The volume per atom and formation energy of 16 crystals that contain tungsten were calculated with r2SCAN, using VASP 6.6.1, and are given in the table. The mean atomic mass column comes from the formula, not from the calculations.

```
crystal            mean atomic mass (u)  volume per atom (Å³)  formation energy (eV/atom)
Ta5W3 (Cmm2)                        182                 17.18                       -0.03
PtWMo2 (P4/mmm)                     143                 15.44                       -0.04
Ga3WMo2O12 (C2/m)                    43                 10.63                       -2.15
ZnCd2WN4 (Pc)                        66                 14.28                       -0.24
WMoO6 (C2/m)                         47                 13.06                       -2.15
TaCrWN3 (P3m1)                       76                 10.15                       -0.69
WMo3 (P4/mmm)                       118                 15.69                        0.00
TiW2MoO8 (Cm)                        53                 11.13                       -2.30
VWSi (P-62m)                         88                 14.05                       -0.28
VWSi4 (I4_1/amd)                     58                 13.04                       -0.36
Ti2W3Si4 (C2/m)                      84                 14.49                       -0.19
TaW3Si8 (P2/m)                       80                 13.68                       -0.31
Zr3WSi2Ge2 (Pm)                      82                 17.23                       -0.55
ZrHfW2C4 (C2/m)                      86                 11.38                       -0.56
W2MoSi3Ge3 (I4mm)                    85                 14.23                       -0.14
Ta3Nb3W2 (Pmmm)                     149                 17.40                       -0.01
```

A larger volume per atom generally goes with a higher formation energy here, though not in every case. Compare Zr3WSi2Ge2 and W2MoSi3Ge3. Zr3WSi2Ge2 has a larger volume per atom (17.23 Å³ vs 14.23 Å³), but its formation energy is lower: -0.55 eV/atom vs -0.14 eV/atom. Of all entries, Ta3Nb3W2 has the largest volume per atom, 17.40 Å³, and TaCrWN3 the smallest volume per atom, 10.15 Å³.